### Crystals of three elements: density, bulk modulus and transverse speed of sound

The table lists density, bulk modulus and transverse speed of sound for 7 crystals of three elements. All values were calculated with rVV10 in Quantum ESPRESSO.

```
crystal	structure	density (g/cm³)	bulk modulus (GPa)	transverse speed of sound (km/s)
HfPtSi	half-Heusler	11.46	154	2.264
TaMo3C4	Pm-3m	9.90	313	4.077
Ti3TaC4	Pm-3m	7.28	264	5.158
MgCdO2	P4/mmm	5.79	138	3.373
SrCaTe2	P4/mmm	4.49	37	2.251
MgCdS2	P-4m2	3.41	56	2.265
SrCaS2	P4/mmm	3.12	56	3.439
```

The transverse speed of sound of Ti3TaC4 is the highest here, at 5.158 km/s. That of SrCaTe2 is the lowest, at 2.251 km/s. Sort the rows by bulk modulus, and the transverse speed of sound mostly rises along with it. HfPtSi and SrCaS2 go against this. HfPtSi has the higher bulk modulus (154 GPa against 56 GPa) but the lower transverse speed of sound (2.264 km/s against 3.439 km/s).